# Table of density of states near the Fermi level, work function and surface energy for films that contain platinum

The following table contains the calculated density of states near the Fermi level, work function and surface energy for 12 films that contain platinum. All values were obtained with PBEsol in Quantum ESPRESSO 7.5.

```
crystal,crystal structure,film,DOS within 0.2 eV of the Fermi level (states/eV per atom),work function (eV),surface energy (J/m²)
NiPt(11-20),R-3m,4.0 Å,1.79,5.009,2.5
PtIr(010),Pmmn,7.7 Å,1.36,5.670,2.8
PtIr4(110),I4/m,8.6 Å,1.17,5.253,3.4
AuPt(101),P4/mmm,9.1 Å,0.96,5.315,1.6
Pt2Ge3(100),Pnma,8.2 Å,0.59,4.869,1.9
PtRhO4(010),Cmmm,9.6 Å,0.57,6.548,1.1
CoPtSiGe(001),P2_1,5.5 Å,0.57,5.170,1.1
YPt(010),Pnma,6.7 Å,0.56,3.824,1.5
PdPt2Sn6(10-10),P-3m1,15.7 Å,0.47,4.407,0.9
PtIrSiGe(010),P2_1/m,7.2 Å,0.46,4.845,1.9
PdPtGe2(010),Pmc2_1,18.5 Å,0.44,4.790,1.9
CoPtSi4(11-20),R-3m,3.9 Å,0.43,4.817,1.6
```

On the whole, the density of states near the Fermi level and the work function rose together: crystals whose density of states near the Fermi level was higher mostly also had a larger work function. The trend was broken by NiPt(11-20) and PtRhO4(010): although the density of states near the Fermi level was higher for NiPt(11-20) (1.79 states/eV per atom) than for PtRhO4(010) (0.57 states/eV per atom), the work function of NiPt(11-20) was smaller, at 5.009 eV against 6.548 eV. For the 4 crystals that contain germanium, the density of states near the Fermi level averaged 0.52 states/eV per atom. The other crystals averaged 0.91 states/eV per atom.